## Calculated band gaps for crystals of space group Pmmm

We take 11 crystals of space group Pmmm and compare their band gaps, calculated with PBE0@PBE using GPAW. The atoms sit where a prior PBEsol relaxation put them. Unlike the other columns, the mean atomic mass is fixed by the formula rather than calculated.

```
crystal     mean atomic mass (u)  band gap (eV)
Si3GeO8                    23.74            6.7
HfSi3O8                    32.56            4.4
Mg2Zn3CdO6                 37.76            3.3
SiGeSn2O8                  38.84            3.6
HfSi2SnO8                  40.11            4.6
HfGeSn2O8                  51.38            3.8
BaCaZrHfO6                 54.31            6.0
HfSn3O8                    55.22            4.2
BaSrZrHfO6                 59.07            6.0
BaZrHfPbO6                 71.02            5.7
CsPbI2Br                  134.76            3.5
```

Looking at band gap, the range runs from 3.3 eV for Mg2Zn3CdO6 up to 6.7 eV for Si3GeO8. There is no clear pattern between mean atomic mass and band gap across these crystals. For the 3 crystals that contain zirconium, the mean band gap comes to 5.9 eV. The others average 4.3 eV. Same mean atomic mass roughly, 54.31 u for BaCaZrHfO6 and 55.22 u for HfSn3O8, but a clear gap in band gap, 6.0 eV against 4.2 eV.

These results do not settle whether every crystal here can be made. Some of them are only known on paper.